**Calculated maximum atomic spin moment and formation energy of crystals that contain potassium**

VASP 6.6.1 calculations with PBE+U give the maximum atomic spin moment and formation energy listed here for 12 crystals that contain potassium. The mean atomic mass follows directly from the composition and was not calculated.

| crystal | max. spin moment of an atom (μB) | formation energy (eV/atom) | mean atomic mass (u) |
|---|---|---|---|
| K10EuSn12 (I-43m) | 6.73 | -0.35 | 85.5 |
| K3YMn2O6 (Pnnm) | 3.69 | -2.15 | 34.3 |
| Cs4K2Fe2O5 (P4_2/mnm) | 3.67 | -1.40 | 61.7 |
| KMnOF3 (Pbam) | 3.47 | -2.45 | 27.8 |
| KV3Cr4O12 (R-3) | 3.11 | -2.23 | 29.6 |
| KCrTl2O3 (Pnma) | 2.91 | -1.32 | 78.3 |
| K2Co3SnF12 (R-3m) | 2.79 | -2.65 | 33.4 |
| KNaCo2F6 (Cmcm) | 2.77 | -2.63 | 29.4 |
| K2Ni2Sb2O7 (P-3m1) | 2.05 | -1.49 | 42.4 |
| KZnNi2F7 (Imma) | 1.84 | -2.50 | 32.3 |
| K2Ni3Se4O12 (C2/m) | 1.80 | -1.46 | 36.3 |
| KV3AlO8 (Cm) | 1.08 | -2.60 | 26.7 |

The highest formation energy belongs to K10EuSn12 (-0.35 eV/atom), the lowest to K2Co3SnF12 (-2.65 eV/atom). A higher mean atomic mass is mostly found in crystals whose formation energy is higher. An exception: KMnOF3 has a higher formation energy than K2Co3SnF12 (-2.45 eV/atom against -2.65 eV/atom), while its mean atomic mass is lower (27.8 u against 33.4 u). Mean formation energy: -2.56 eV/atom for the 4 crystals that contain fluorine, -1.62 eV/atom for the rest. Some of these crystals exist only on paper. Calculations like these do not tell whether all of them can be made.